# Band gap and volume per atom of crystals that contain arsenic

This table holds band gap and volume per atom for 16 crystals that contain arsenic. The values come from r2SCAN calculations run in the unnamed code. Calculations like these leave open whether every crystal can be made, and a few of them exist only on paper.

```
crystal	band gap (eV)	volume per atom (Å³)
LiAu2As2 (I4/mmm)	0.00	20.688
CaMg2AsN (C2/m)	1.00	21.244
ThSc3As4 (Pm-3m)	0.00	22.918
Zn2Si2AsP3 (C2)	1.49	19.513
Ga6As3PN2 (P31m)	0.00	18.051
Be2Pb2AsP3 (R3m)	0.00	21.816
Al6Sb3AsP2 (Cm)	0.90	25.182
Ta6As5P (P-62m)	0.00	17.096
In5As4N (R3m)	0.00	25.760
GaInAs2 (Amm2)	0.34	25.497
NiPtAs4 (P2_1/c)	0.00	17.030
NaAlHg2As2 (Ibam)	0.00	24.743
In5As2P3 (Cm)	0.61	26.814
AlGa3Sb3As (Amm2)	0.00	27.510
W3As4 (I4/mmm)	0.00	16.166
ScAs (rock salt)	0.00	20.508
```

The band gaps do not follow the volumes per atom in any recognisable pattern. Of the crystals in the table, 3 contain indium. Their mean volume per atom is 26.024 Å³, and that of the others is 20.959 Å³. The largest volume per atom in the table belongs to AlGa3Sb3As, at 27.510 Å³. At the other end is W3As4, with 16.166 Å³. For Al6Sb3AsP2 and NaAlHg2As2 the volume per atom is almost the same, 25.182 Å³ and 24.743 Å³, but the band gaps differ clearly, at 0.90 eV and 0.00 eV.